Below are 8 crystals of space group P-62m with their mean nearest-neighbour distance and formation energy, all calculated with LDA using GPAW.

\begin{tabular}{lrr}
\hline
crystal & mean nearest-neighbour distance (Å) & formation energy (eV/atom) \\
\hline
Mn3Pd3SiGe2 & 2.46 & -0.25 \\
MnPdSi & 2.42 & -0.35 \\
YMgGa & 2.85 & -0.55 \\
YAlNi & 2.63 & -0.64 \\
Ti3Ir3Si2Ge & 2.47 & -0.89 \\
CaLiP & 2.71 & -1.12 \\
K5SCl3 & 2.92 & -1.58 \\
TiO & 1.99 & -2.98 \\
\hline
\end{tabular}

Sorting by mean nearest-neighbour distance does not sort the crystals by formation energy in any clear way.